### Volume per atom and density of crystals that contain tantalum

This table collects calculated values for 16 crystals that contain tantalum. The properties shown are volume per atom and density, and every value comes from PBE+D3(BJ) calculations in VASP.

\begin{tabular}{lrr}
\hline
crystal & volume per atom (Å³) & density (g/cm³) \\
\hline
TaSbCl8 (Cmmm) & 27.1 & 3.59 \\
TaMoS4 (Pmmn) & 18.0 & 6.21 \\
TaMo3Se2S6 (P3m1) & 18.2 & 6.22 \\
Ta2SnS6 (C2/m) & 19.8 & 6.26 \\
TaSbP2I2 (P-6m2) & 26.5 & 6.46 \\
TaFeP2Br2 (P-6m2) & 18.0 & 7.05 \\
Ta2O5 (Cmmm) & 14.0 & 7.48 \\
HfTaSe2S2 (P3m1) & 21.3 & 7.54 \\
Ta2PdSe4S2 (Cm) & 20.4 & 7.67 \\
TaW3TeS7 (Cm) & 18.6 & 8.08 \\
TaW2SnSe8 (Pmm2) & 21.8 & 8.26 \\
TaMoAs2I2 (Cm) & 22.4 & 8.42 \\
TaNbW2Se8 (Pmm2) & 20.5 & 8.57 \\
Ta2W2Se7S (P3m1) & 20.3 & 8.96 \\
Ta2SeO3 (P3m1) & 14.3 & 9.46 \\
Ta4SeS (P4mm) & 17.2 & 13.45 \\
\hline
\end{tabular}

The volume per atom and the density show no clear connection in these results. Let us recall how density is found. We take the mean atomic mass in u, divide it by the volume per atom in Å³, and multiply by 1.6605. The result is the density in g/cm³. The crystal with the largest volume per atom is TaSbCl8 (27.1 Å³), and the one with the smallest volume per atom is Ta2O5 (14.0 Å³).